Crystals that contain zinc: minimum direct gap and effective hole mass

The minimum direct gap and effective hole mass of 14 crystals that contain zinc were calculated with the unnamed plane-wave code at the PBEsol level and are collected in the table. The mean atomic mass is not a calculated result but follows from the formula.

| crystal | structure | mean atomic mass (u) | minimum direct gap (eV) | hole mass (mₑ) |
|---|---|---|---|---|
| ZnRh2O4 | spinel | 48 | 0.871 | 2.34 |
| TiZnCu2Se2S2 | Fmm2 | 58 | 0.606 | 0.80 |
| ZnPbF4 | Cmc2_1 | 58 | 4.775 | 2.35 |
| Zn4PbS5 | R3m | 63 | 1.101 | 0.54 |
| Zn3CdSe2S2 | R3m | 66 | 1.212 | 0.26 |
| ZnSe | zinc blende | 72 | 1.239 | 0.22 |
| SrZnTeO | Cmcm | 74 | 0.584 | 0.32 |
| ZrZnCu2Se4 | I-4 | 75 | 1.150 | 0.62 |
| ZnCd2HgS4 | Cm | 77 | 0.343 | 0.54 |
| Zn2Cd5Se6S | R3m | 86 | 0.558 | 0.20 |
| Zn4PbSe5 | R3m | 86 | 1.118 | 0.42 |
| ZnTe | R3m | 96 | 1.251 | 0.22 |
| Zn4PbTe5 | R3m | 111 | 1.173 | 0.33 |
| ZnIn2Te4 | I-4 | 115 | 0.870 | 0.17 |

ZnPbF4 has the largest effective hole mass in the table (2.35 mₑ), and ZnIn2Te4 the smallest effective hole mass (0.17 mₑ). On the whole, the effective hole mass is smaller where the mean atomic mass is higher.

One exception is Zn4PbSe5, whose mean atomic mass of 86 u is higher than the 72 u of ZnSe, whilst its effective hole mass, 0.42 mₑ, is larger than 0.22 mₑ. In Zn4PbS5 0.54 mₑ, Zn4PbSe5 0.42 mₑ, Zn4PbTe5 0.33 mₑ, where one element moves down its group, the effective hole mass goes down at every step.